Crystals of space group Pm-3m: density of states at the Fermi level and density

For 7 crystals of space group Pm-3m, density of states at the Fermi level and density were computed with PBE, using GPAW, and are collected below. The mean atomic mass is not a calculated result but follows directly from the formula.

| crystal | DOS at the Fermi level (states/eV per atom) | density (g/cm³) | mean atomic mass (u) |
|---|---|---|---|
| Hf3NbC4 | 0.2 | 11.46 | 84.55 |
| Bi | 0.6 | 9.87 | 208.98 |
| Zr3NbC4 | 0.2 | 6.89 | 51.83 |
| In | 0.6 | 6.58 | 114.82 |
| As | 0.4 | 6.10 | 74.92 |
| YB6 | 0.1 | 3.72 | 21.97 |
| Sc3AlN | 0.5 | 3.40 | 35.17 |

Crystals with a higher mean atomic mass tend to have a higher density as well, though not in every case. Not every pair follows the tendency. The mean atomic mass of Bi is higher than that of Hf3NbC4 (208.98 u versus 84.55 u), while its density of 9.87 g/cm³ is lower than the 11.46 g/cm³ of Hf3NbC4. Bi is less dense than Hf3NbC4 even though its atoms are heavier. The reason is that they take up more room, 35.165 Å³ per atom against 12.247 Å³. At the top of the range sits Hf3NbC4, with a density of 11.46 g/cm³. Sc3AlN is at the bottom with 3.40 g/cm³.